For 7 crystals of space group Fm-3m, the density and volume per atom were calculated with PBE, using VASP, and are given below. The mean atomic mass was taken from the formula and was not calculated. Measured volumes are usually slightly smaller than those from PBE, so the densities from PBE tend to be slightly too low.

| crystal | density (g/cm³) | volume per atom (Å³) | mean atomic mass (u) |
|---|---|---|---|
| Au | 15.2 | 21.49 | 197.0 |
| BeB12 | 2.3 | 7.72 | 10.7 |
| Sn3O | 7.2 | 21.38 | 93.0 |
| Si6B | 3.1 | 13.83 | 25.6 |
| Mn3Sn | 8.2 | 14.41 | 70.9 |
| Na7W | 2.5 | 28.16 | 43.1 |
| Ge3P4 | 3.1 | 25.80 | 48.8 |

The highest density in the table, 15.2 g/cm³, was found for Au. The lowest, 2.3 g/cm³, was found for BeB12. In most cases, a higher mean atomic mass went with a higher density. Sn3O and Mn3Sn went against this. With a mean atomic mass of 93.0 u, Sn3O exceeded Mn3Sn, at 70.9 u, yet the density of Sn3O was 7.2 g/cm³ and thus lower than the 8.2 g/cm³ of Mn3Sn. Although its atoms were heavier, Sn3O was the less dense of the two, because they took up more room (21.38 Å³ per atom against 14.41 Å³ for Mn3Sn).